## Computed values for films with (100) faces: work function and density of states near the Fermi level

The table below gives the work function and density of states near the Fermi level of 8 films with (100) faces, calculated with AM05 in SIESTA. All crystal structures were relaxed beforehand with r2SCAN.

\begin{tabular}{lrrrr}
\hline
crystal & crystal structure & film & work function (eV) & DOS within 0.2 eV of the Fermi level (states/eV per atom) \\
\hline
TiWO4(100) & I-4m2 & 7.8 Å & 3.6 & 0.14 \\
Hf6CN5(100) & C2/m & 13.5 Å & 2.0 & 0.24 \\
AlAg8(100) & I4/mmm & 8.5 Å & 4.0 & 0.32 \\
Cu5Pt(100) & C2/m & 15.7 Å & 4.4 & 0.34 \\
In4CuAg(100) & I422 & 6.8 Å & 3.9 & 0.44 \\
LaPd2Sb2(100) & P4/nmm & 9.3 Å & 3.9 & 0.55 \\
ZrNiP2(100) & P4/nmm & 5.4 Å & 4.0 & 0.63 \\
ZrHfN(100) & Cmmm & 7.5 Å & 3.0 & 0.75 \\
\hline
\end{tabular}

The highest density of states near the Fermi level in the table belongs to ZrHfN(100), at 0.75 states/eV per atom, and the lowest to TiWO4(100), at 0.14 states/eV per atom. There is no evident connection here between work function and density of states near the Fermi level.